**Crystals of space group P6_3mc that contain germanium: computed density, density of states near the Fermi level, formation energy and volume per atom**

I calculated the density, density of states near the Fermi level, formation energy and volume per atom of 11 crystals of space group P6_3mc that contain germanium with r2SCAN in the unnamed code. The results are in the table.

| crystal | density (g/cm³) | DOS within 0.2 eV of the Fermi level (states/eV per atom) | formation energy (eV/atom) | volume per atom (Å³) |
|---|---|---|---|---|
| TaGeC2 | 8.699 | 0.3 | 0.272 | 13.2 |
| TaNiGe | 12.041 | 0.4 | -0.353 | 14.4 |
| HfNiGe | 11.064 | 0.2 | -0.766 | 15.5 |
| ZrNiGe | 7.760 | 0.2 | -0.829 | 15.9 |
| LiZnGe | 4.942 | 0.3 | -0.205 | 16.2 |
| LiGaGe | 4.846 | 0.0 | -0.319 | 17.1 |
| LiScGe | 4.035 | 0.2 | -0.726 | 17.1 |
| VGaGe2 | 6.133 | 0.5 | 0.351 | 18.0 |
| LiYGe | 4.657 | 0.1 | -0.814 | 20.0 |
| CuGeSN | 3.737 | 0.1 | 0.667 | 20.2 |
| LaCdGe | 6.953 | 0.7 | -0.644 | 25.8 |

As a tendency, a higher density goes with a smaller volume per atom. Not every pair follows the tendency. LaCdGe has a higher density than LiScGe (6.953 g/cm³ against 4.035 g/cm³), yet its volume per atom of 25.8 Å³ is larger than the 17.1 Å³ of LiScGe. LaCdGe takes up more room per atom than LiScGe but is still the denser of the two. Its atoms are heavier on average (108 u against 42 u), and since density is mean atomic mass over volume per atom, this accounts for the result. Of the crystals in the table, LaCdGe has the largest volume per atom, 25.8 Å³, and TaGeC2 the smallest volume per atom, 13.2 Å³.